For 9 sheets that contain titanium I computed the mean nearest-neighbour distance and work function with rev-vdW-DF2. The calculations were carried out in CP2K 2026.2, and the table summarizes the results.

| crystal | mean nearest-neighbour distance (Å) | work function (eV) |
|---|---|---|
| Ti2W2Te7S | 2.68 | 4.90 |
| TiS2 | 2.42 | 5.95 |
| TiSnS4 | 2.48 | 6.43 |
| TiSnSe2S2 | 2.54 | 6.05 |
| Hf3TiTe8 | 2.85 | 5.01 |
| HfTiPTe2 | 2.66 | 4.52 |
| ZrTiPTe2 | 2.67 | 4.55 |
| TiReSe4 | 2.53 | 5.33 |
| TiSnPTe2 | 2.73 | 4.30 |

Of the crystals in the table, TiSnS4 has the largest work function, 6.43 eV, and TiSnPTe2 has the smallest, 4.30 eV. I observe a general tendency for the work function to be smaller in crystals whose mean nearest-neighbour distance is larger, with some exceptions.

The trend breaks down for Hf3TiTe8 relative to HfTiPTe2. Its mean nearest-neighbour distance is larger, at 2.85 Å against 2.66 Å, but its work function is larger, at 5.01 eV against 4.52 eV. Averaged over the 5 crystals that contain tellurium, the work function is 4.66 eV. For the other crystals the mean is 5.94 eV.